Volume per atom and density for a set of elemental crystals

We calculated the volume per atom and density for 14 elemental crystals and collected the results in the table below. The method was LDA+SOC, and the program was the unnamed code.

| crystal | structure | volume per atom (Å³) | density (g/cm³) |
|---|---|---|---|
| Pt | fcc | 14.8 | 21.91 |
| Pt | bcc | 15.0 | 21.67 |
| W | hcp | 15.8 | 19.37 |
| Au | fcc | 16.4 | 19.89 |
| Au | bcc | 16.5 | 19.84 |
| Ta | bcc | 17.2 | 17.49 |
| Ga | P2_1/m | 17.4 | 6.67 |
| Ta | hcp | 17.6 | 17.03 |
| Ta | fcc | 17.7 | 16.96 |
| Tl | hcp | 26.9 | 12.63 |
| Pb | bcc | 29.1 | 11.84 |
| La | bcc | 33.1 | 6.96 |
| Pb | diamond | 40.1 | 8.59 |
| Ba | Pm-3m | 53.2 | 4.29 |

- The density was highest for Pt (fcc) at 21.91 g/cm³ and lowest for Ba at 4.29 g/cm³.
- Next we compared the volume per atom with the density. Crystals with a larger volume per atom mostly had a lower density, though not in every case.
- Not all crystals followed this. Compared with Ga, Tl had a larger volume per atom, 26.9 Å³ against 17.4 Å³, and still a higher density, 12.63 g/cm³ against 6.67 g/cm³.
- We found that Tl had both the larger volume per atom and the higher density. The heavier atoms of Tl accounted for this: their mean mass was 204.38 u, compared with 69.72 u for Ga. Dividing mean atomic mass by volume per atom gives density, so the mass difference decided the result.
- We compared Ta (bcc) and Ga, which had nearly the same volume per atom: 17.2 Å³ and 17.4 Å³. Their density came out clearly different, at 17.49 g/cm³ and 6.67 g/cm³.